Calculated electronic permittivity, minimum direct gap, mean nearest-neighbour distance and static permittivity for crystals that contain calcium

The table below lists the electronic permittivity, minimum direct gap, mean nearest-neighbour distance and static permittivity of 7 crystals that contain calcium, all calculated with PBEsol in VASP.

```
crystal           electronic relative permittivity  minimum direct gap (eV)  mean nearest-neighbour distance (Å)  static relative permittivity
CaSnB2O6 (R-3)                               3.326                    4.244                               1.5490                          9.12
CaO2 (I4/mmm)                                3.496                    3.022                               1.8053                         20.31
CaAlNO (Pmc2_1)                              4.280                    2.313                               1.9415                          9.48
CaCu2SiSeS3 (Cm)                             7.306                    1.705                               2.2565                         11.73
CaPbF4 (R-3m)                                2.895                    4.853                               2.3867                         15.45
BaCaO2 (P-6m2)                               4.529                    2.792                               2.5263                         18.19
CaIF (P4/nmm)                                3.857                    4.143                               2.6493                          8.53
```

Of the crystals in the table, CaPbF4 has the largest minimum direct gap, at 4.853 eV, and CaCu2SiSeS3 has the smallest minimum direct gap, at 1.705 eV. On the whole, the minimum direct gap goes down as the electronic permittivity goes up: where the electronic permittivity is higher, the minimum direct gap tends to be smaller. The tendency does not hold everywhere. Compare BaCaO2 and CaAlNO: the electronic permittivity is 4.529 for BaCaO2 and 4.280 for CaAlNO, while the minimum direct gap is 2.792 eV for BaCaO2 and 2.313 eV for CaAlNO, so the minimum direct gap of BaCaO2 is larger.